We calculated the formation energy, band gap and volume per atom of 11 crystals of space group P-62m that contain selenium. The calculations used PBE and were run in GPAW 26.7.0.

```
crystal   formation energy (eV/atom)  band gap (eV)  volume per atom (Å³)
Hf3P2Se3                     -0.8955            0.0                 20.93
Na2OsSe4                     -0.3360            0.0                 22.25
Na2ReSe4                     -0.4094            0.0                 23.15
Na2WSe4                      -0.5353            0.2                 23.92
Tl5AgSe3                     -0.2075            0.0                 32.32
K5LiSe3                      -1.0079            1.4                 36.11
K5AgSe3                      -0.8601            1.0                 37.66
Rb5AgSe3                     -0.8416            0.9                 42.61
Rb5NaSe3                     -0.9256            1.1                 42.65
Cs5AgSe3                     -0.8731            0.9                 47.77
Cs5NaSe3                     -0.9624            1.2                 48.10
```

In general, a higher formation energy goes with a smaller band gap. An exception to the trend: Rb5AgSe3 has a higher formation energy than Hf3P2Se3 (-0.8416 eV/atom against -0.8955 eV/atom), but a larger band gap (0.9 eV against 0.0 eV).

Measured band gaps are usually larger than those calculated with PBE.